For 21 crystals of three elements, the mean nearest-neighbour distance, maximum zone-centre phonon frequency without LO shift and elastic constant C13 were calculated with PET-OMat-S+D3(BJ) using UPET, and the results are collected below. The listed mean atomic mass derives from composition alone, not from the calculations.

```json
[
  {"crystal": "ZrSi5N8", "structure": "I-4", "mean atomic mass (u)": 25, "mean nearest-neighbour distance (Å)": 1.76, "max. phonon at Γ, no LO shift (cm⁻¹)": 962.9, "C13 (GPa)": 180.31},
  {"crystal": "Li7VO6", "structure": "R3", "mean atomic mass (u)": 14, "mean nearest-neighbour distance (Å)": 1.88, "max. phonon at Γ, no LO shift (cm⁻¹)": 719.8, "C13 (GPa)": 67.47},
  {"crystal": "MgGeN2", "structure": "P3m1", "mean atomic mass (u)": 31, "mean nearest-neighbour distance (Å)": 1.88, "max. phonon at Γ, no LO shift (cm⁻¹)": 803.9, "C13 (GPa)": 57.72},
  {"crystal": "SiSnC2", "structure": "P6_3mc", "mean atomic mass (u)": 43, "mean nearest-neighbour distance (Å)": 1.95, "max. phonon at Γ, no LO shift (cm⁻¹)": 886.9, "C13 (GPa)": 57.24},
  {"crystal": "NbInC2", "structure": "P6_3mc", "mean atomic mass (u)": 58, "mean nearest-neighbour distance (Å)": 2.06, "max. phonon at Γ, no LO shift (cm⁻¹)": 824.2, "C13 (GPa)": 87.37},
  {"crystal": "LaScO3", "structure": "P-6m2", "mean atomic mass (u)": 46, "mean nearest-neighbour distance (Å)": 2.22, "max. phonon at Γ, no LO shift (cm⁻¹)": 655.1, "C13 (GPa)": 47.39},
  {"crystal": "Sc4InN5", "structure": "I4/mmm", "mean atomic mass (u)": 36, "mean nearest-neighbour distance (Å)": 2.22, "max. phonon at Γ, no LO shift (cm⁻¹)": 633.7, "C13 (GPa)": 109.99},
  {"crystal": "Au3SbS3", "structure": "R3c", "mean atomic mass (u)": 116, "mean nearest-neighbour distance (Å)": 2.36, "max. phonon at Γ, no LO shift (cm⁻¹)": 352.2, "C13 (GPa)": 46.37},
  {"crystal": "Al8Se5S3", "structure": "P3m1", "mean atomic mass (u)": 44, "mean nearest-neighbour distance (Å)": 2.40, "max. phonon at Γ, no LO shift (cm⁻¹)": 469.1, "C13 (GPa)": 9.65},
  {"crystal": "Sc2SeS2", "structure": "P-3m1", "mean atomic mass (u)": 47, "mean nearest-neighbour distance (Å)": 2.45, "max. phonon at Γ, no LO shift (cm⁻¹)": 371.6, "C13 (GPa)": 12.17},
  {"crystal": "GeSeS", "structure": "P6_3mc", "mean atomic mass (u)": 61, "mean nearest-neighbour distance (Å)": 2.48, "max. phonon at Γ, no LO shift (cm⁻¹)": 352.9, "C13 (GPa)": 15.41},
  {"crystal": "GaIn3S4", "structure": "P3m1", "mean atomic mass (u)": 68, "mean nearest-neighbour distance (Å)": 2.49, "max. phonon at Γ, no LO shift (cm⁻¹)": 305.8, "C13 (GPa)": 13.35},
  {"crystal": "Sc2Zn2S5", "structure": "P-3m1", "mean atomic mass (u)": 42, "mean nearest-neighbour distance (Å)": 2.50, "max. phonon at Γ, no LO shift (cm⁻¹)": 377.7, "C13 (GPa)": 23.65},
  {"crystal": "Mg2AsCl", "structure": "R3m", "mean atomic mass (u)": 40, "mean nearest-neighbour distance (Å)": 2.53, "max. phonon at Γ, no LO shift (cm⁻¹)": 331.3, "C13 (GPa)": 16.49},
  {"crystal": "CdHgCl4", "structure": "P-4m2", "mean atomic mass (u)": 76, "mean nearest-neighbour distance (Å)": 2.54, "max. phonon at Γ, no LO shift (cm⁻¹)": 260.1, "C13 (GPa)": 20.17},
  {"crystal": "Mg2AsBr", "structure": "R3m", "mean atomic mass (u)": 51, "mean nearest-neighbour distance (Å)": 2.56, "max. phonon at Γ, no LO shift (cm⁻¹)": 340.1, "C13 (GPa)": 13.47},
  {"crystal": "In2Se2S", "structure": "P-3m1", "mean atomic mass (u)": 84, "mean nearest-neighbour distance (Å)": 2.69, "max. phonon at Γ, no LO shift (cm⁻¹)": 220.5, "C13 (GPa)": 18.78},
  {"crystal": "BiSb3Se6", "structure": "R3m", "mean atomic mass (u)": 105, "mean nearest-neighbour distance (Å)": 2.85, "max. phonon at Γ, no LO shift (cm⁻¹)": 209.3, "C13 (GPa)": 27.72},
  {"crystal": "La2Se2S", "structure": "P-6m2", "mean atomic mass (u)": 94, "mean nearest-neighbour distance (Å)": 2.89, "max. phonon at Γ, no LO shift (cm⁻¹)": 322.4, "C13 (GPa)": 11.91},
  {"crystal": "CsHgSb", "structure": "P6_3/mmc", "mean atomic mass (u)": 152, "mean nearest-neighbour distance (Å)": 3.23, "max. phonon at Γ, no LO shift (cm⁻¹)": 125.4, "C13 (GPa)": 8.42},
  {"crystal": "Ba2PI", "structure": "R-3m", "mean atomic mass (u)": 108, "mean nearest-neighbour distance (Å)": 3.31, "max. phonon at Γ, no LO shift (cm⁻¹)": 207.2, "C13 (GPa)": 19.56}
]
```

ZrSi5N8 has the highest elastic constant C13 (180.31 GPa) and CsHgSb the lowest elastic constant C13 (8.42 GPa). Across the table, a larger mean nearest-neighbour distance generally occurs with a lower elastic constant C13. BiSb3Se6 runs against this trend: its mean nearest-neighbour distance is larger than that of Al8Se5S3 (2.85 Å against 2.40 Å), yet its elastic constant C13 is higher (27.72 GPa against 9.65 GPa). The same kind of exception is seen for Ba2PI relative to Sc2SeS2. The mean nearest-neighbour distance of Ba2PI is larger at 3.31 Å versus 2.45 Å, yet its elastic constant C13 of 19.56 GPa is higher than the 12.17 GPa found for Sc2SeS2.